### Calculated formation energy, density and volume per atom of crystals that contain platinum

We report the formation energy, density and volume per atom of 10 crystals that contain platinum. Every value results from a calculation with LAK in VASP 6.6.1.

```
crystal      structure  formation energy (eV/atom)  density (g/cm³)  volume per atom (Å³)
Rb2PtI6          Fm-3m                      -1.119            5.023                41.416
Na2PtO6            R-3                      -0.807            5.472                11.366
KPt2Se3           R-3m                      -0.796            6.984                26.399
TiAl2Pt         P4/mmm                      -0.737            7.960                15.484
NiPd2PtGe2       P-4m2                      -0.427           10.937                15.483
NbCo2Pt        Heusler                      -0.245           11.540                14.600
Al8Pt7Ru         Pm-3m                      -0.944           12.095                14.437
PtRu3             Pmm2                       0.035           14.257                14.509
InPt3       Cu3Au type                      -0.437           17.103                16.992
AgPt3       Cu3Au type                      -0.008           17.300                16.632
```

The formation energy ranges from -1.119 eV/atom for Rb2PtI6 to 0.035 eV/atom for PtRu3. The density and the formation energy follow a common trend: where the density is higher, the formation energy is usually higher too. The trend does not hold for Al8Pt7Ru and TiAl2Pt. Although the density of Al8Pt7Ru is higher (12.095 g/cm³ against 7.960 g/cm³), its formation energy is lower (-0.944 eV/atom against -0.737 eV/atom).